## Calculated maximum zone-centre phonon frequency without LO shift, density, bulk modulus and elastic constant C13 of crystals of space group P-6m2

We calculated the maximum zone-centre phonon frequency without LO shift, density, bulk modulus and elastic constant C13 of 9 crystals of space group P-6m2 with PET-OMAD-S, using UPET, and list them in the following table.

<table>
<tr><th>crystal</th><th>max. phonon at Γ, no LO shift (cm⁻¹)</th><th>density (g/cm³)</th><th>bulk modulus (GPa)</th><th>C13 (GPa)</th></tr>
<tr><td>Ba2Hf2P3Cl3</td><td>314.54</td><td>5.83</td><td>32.3</td><td>18.89</td></tr>
<tr><td>Zr4AlCdC2</td><td>576.17</td><td>6.31</td><td>103.4</td><td>54.94</td></tr>
<tr><td>Ti4AlInC2</td><td>656.99</td><td>5.25</td><td>129.8</td><td>61.81</td></tr>
<tr><td>TiTaAg2</td><td>209.79</td><td>11.03</td><td>137.3</td><td>66.78</td></tr>
<tr><td>Al3Cu3Ir2</td><td>398.98</td><td>9.52</td><td>161.8</td><td>80.60</td></tr>
<tr><td>V3MoN4</td><td>674.88</td><td>7.24</td><td>324.5</td><td>162.73</td></tr>
<tr><td>TiRuWC</td><td>690.92</td><td>11.52</td><td>261.8</td><td>169.82</td></tr>
<tr><td>NbW2CN2</td><td>693.54</td><td>13.39</td><td>347.4</td><td>211.74</td></tr>
<tr><td>TaW2N3</td><td>502.49</td><td>15.89</td><td>346.6</td><td>253.68</td></tr>
</table>

Crystals with a higher bulk modulus tend to have a higher elastic constant C13 as well. Compared with TiRuWC, V3MoN4 has a higher bulk modulus (324.5 GPa versus 261.8 GPa) and yet a lower elastic constant C13 (162.73 GPa versus 169.82 GPa). The bulk modulus is highest for NbW2CN2, at 347.4 GPa, and lowest for Ba2Hf2P3Cl3, at 32.3 GPa.